**Crystals of space group I-42m: band gaps**

The following 6 crystals of space group I-42m were calculated with PBE in GPAW 26.7.0, and the table reports their band gaps. Structural relaxation was carried out beforehand with r2SCAN, and the resulting structures were used without further change. Unlike the other columns, the mean atomic mass is obtained from the formula rather than from the calculations.

| crystal | band gap (eV) | mean atomic mass (u) |
|---|---|---|
| GaIn3Se4 | 0.00 | 91.3 |
| CdCu2SnSe4 | 0.00 | 84.3 |
| TiCdCu2Se4 | 0.52 | 75.4 |
| Si3Ge4Sn | 0.49 | 61.7 |
| Si7Ge | 0.57 | 33.7 |
| Na3TaO8 | 2.85 | 31.5 |

A larger band gap usually goes with a lower mean atomic mass in this table. A case that does not fit is the comparison of TiCdCu2Se4 (band gap 0.52 eV, mean atomic mass 75.4 u) with Si3Ge4Sn (band gap 0.49 eV, mean atomic mass 61.7 u), where the larger band gap is accompanied by a higher mean atomic mass. The 3 crystals that contain selenium have a mean band gap of 0.17 eV, compared with 1.30 eV for the others.